## Point defects in crystals that contain magnesium: substitution energy and distance to the site's neighbours

Values of substitution energy and distance to the site's neighbours for 9 point defects in crystals that contain magnesium are given below. They were computed with UPET 0.3.1 using PET-OMat-S.

```
crystal    crystal structure                      defect  substitution energy (eV)  mean distance to neighbours (Å)
MgZn3O4                 P3m1  Ga-doped, cell of 48 atoms                    -0.215                           1.9108
Mg3CdO4                 Amm2  In-doped, cell of 32 atoms                    -0.185                           2.1037
MgSnO3                   R-3  In-doped, cell of 40 atoms                     1.599                           2.2097
Mg3ZnO4                Pm-3m  In-doped, cell of 32 atoms                     2.232                           2.2233
MgScB4                  Pmmm  Li-doped, cell of 24 atoms                     0.426                           2.5023
Mg2InAgS4              I-42m  Sb-doped, cell of 40 atoms                     3.756                           2.6844
MgCdS2                   R3m  Cl-doped, cell of 28 atoms                     0.155                           2.7502
LaMgNi4                F-43m  Zn-doped, cell of 24 atoms                     0.111                           2.9662
Mg4AlSb                 R-3m  Li-doped, cell of 24 atoms                    -0.155                           3.0951
```

Across the listed crystals, substitution energy and distance to the site's neighbours vary without a clear connection.

The defect energies assume neutral defects and exchange of atoms with the pure elements.